The following table contains calculated values: the formation energy and mean nearest-neighbour distance of 12 crystals of space group Pm that contain antimony, obtained with PBE in VASP.

| crystal | formation energy (eV/atom) | mean nearest-neighbour distance (Å) |
|---|---|---|
| Ta3SbO10 | -2.4407 | 1.94 |
| TaV2SbO10 | -2.1356 | 1.82 |
| Al4SbAs2P | -0.4081 | 2.47 |
| Co2Sb2SO | -0.3441 | 2.22 |
| Ga4In6SbAs3P6 | -0.2346 | 2.52 |
| InBiSb2Te4Se2 | -0.2331 | 2.91 |
| Al2Ga3In5Sb10 | -0.1233 | 2.75 |
| Ga4In4Sb7As | -0.1231 | 2.72 |
| Sn2BiSb3Te8 | -0.0643 | 3.03 |
| Sb2As2Te5Se | -0.0639 | 2.83 |
| Ge2BiSb3Te8 | 0.0016 | 2.94 |
| In3BSb4 | 0.1632 | 2.59 |

- On the whole, the crystals with the larger mean nearest-neighbour distance are also those with the higher formation energy.
- An exception is InBiSb2Te4Se2. Its mean nearest-neighbour distance of 2.91 Å exceeds the 2.59 Å of In3BSb4, but its formation energy, -0.2331 eV/atom, is lower than that of In3BSb4, 0.1632 eV/atom.
- Of the crystals listed, Sn2BiSb3Te8 has the largest mean nearest-neighbour distance, 3.03 Å, and TaV2SbO10 the smallest, 1.82 Å.